The 12 crystals of space group P4mm in the table come with their mean nearest-neighbour distance and formation energy. These are PBEsol results from SIESTA.

| crystal | mean nearest-neighbour distance (Å) | formation energy (eV/atom) |
|---|---|---|
| ZnAlCd | 2.6760 | 0.11 |
| InAg | 2.9535 | 0.03 |
| TaAlCuAg | 2.6309 | -0.08 |
| Hf2CdAg | 2.9388 | -0.14 |
| LiLaAu4Ge4 | 2.6686 | -0.33 |
| NbAlRhRu | 2.6105 | -0.63 |
| TiAlRhRu | 2.5985 | -0.92 |
| ScAl2GaN4 | 2.0257 | -1.38 |
| YScAl2N4 | 2.0103 | -1.68 |
| YSc4InN6 | 2.2172 | -1.87 |
| YSc4AlN6 | 2.1536 | -2.04 |
| W3MoO12 | 1.8292 | -2.18 |

A higher formation energy mostly goes with a larger mean nearest-neighbour distance here. ScAl2GaN4 breaks the pattern when set beside YSc4InN6. Its formation energy is higher (-1.38 eV/atom against -1.87 eV/atom). Its mean nearest-neighbour distance, however, is smaller (2.0257 Å against 2.2172 Å). The mean nearest-neighbour distance ranges from 1.8292 Å for W3MoO12 to 2.9535 Å for InAg.